This table gives formation energy and volume per atom for 8 crystals of four elements. Calculations done in the unnamed plane-wave code at the PBEsol level. Mean atomic mass here is a formula value, not an output of the runs.

```
crystal              formation energy (eV/atom)  volume per atom (Å³)  mean atomic mass (u)
K2ZnCdP2 (P-6m2)                          -0.37                25.596                  53.0
Ta4GaTe4Se4 (F-43m)                       -0.59                24.479                 124.6
HfGaP2F (P-6m2)                           -0.97                18.629                  65.8
ZrTaW2Si8 (C222)                          -0.45                14.295                  72.0
SrBiAsO6 (P312)                           -1.62                14.198                  51.9
CeGdCuO4 (Cmcm)                           -2.75                12.653                  60.7
TiMnCo4Si2 (P4/nmm)                       -0.60                11.119                  49.3
HfTi3CN3 (R3m)                            -1.66                10.008                  47.0
```

Trend: higher formation energy, larger volume per atom. It holds for most rows, not all. Compare TiMnCo4Si2 and SrBiAsO6. TiMnCo4Si2 has the higher formation energy, -0.60 eV/atom against -1.62 eV/atom. But its volume per atom is smaller, 11.119 Å³ against 14.198 Å³.